For 6 crystals of space group P2_1 that contain oxygen, the lattice parameter b and lattice parameter a were calculated with PBE using SIESTA, and the values are given below.

| crystal | b (Å) | a (Å) |
|---|---|---|
| SiCO4 | 7.5036 | 4.3415 |
| SiGeO4 | 4.9711 | 4.9379 |
| YTaO4 | 5.2214 | 5.2005 |
| CaLiSiHO4 | 6.7377 | 5.3443 |
| NaCaSiHO4 | 7.1222 | 5.4584 |
| AlGaO3 | 5.0565 | 5.6345 |

The lattice parameter a ranges from 4.3415 Å for SiCO4 to 5.6345 Å for AlGaO3. No consistent trend of the lattice parameter b with the lattice parameter a could be identified in the table.